Shown below are 9 films that contain carbon with their mean nearest-neighbour distance and surface energy. All values were calculated with PBEsol using Quantum ESPRESSO.

| crystal | crystal structure | film | mean nearest-neighbour distance (Å) | surface energy (J/m²) |
|---|---|---|---|---|
| Hf4CN2(100) | I-4m2 | 9.0 Å | 2.19 | 1.8 |
| Hf2TiC3(001) | Immm | 9.6 Å | 2.16 | 3.8 |
| ZrHfC2(10-10) | R-3m | 5.7 Å | 2.13 | 4.0 |
| Ta3NbC4(010) | C2/m | 6.3 Å | 2.12 | 3.6 |
| Nb3CN2(100) | C2/m | 9.4 Å | 2.10 | 3.1 |
| Si5GeC2(11-20) | R3m | 8.2 Å | 2.07 | 0.8 |
| W2C(001) | Pbcn | 5.2 Å | 2.05 | 3.5 |
| VSiC2(11-20) | P3m1 | 7.8 Å | 1.85 | 2.4 |
| LiC6(10-10) | P6/mmm | 11.2 Å | 1.51 | 4.1 |

There is no obvious connection here between the mean nearest-neighbour distance and the surface energy. The surface energy ranges from 0.8 J/m² for Si5GeC2(11-20) to 4.1 J/m² for LiC6(10-10).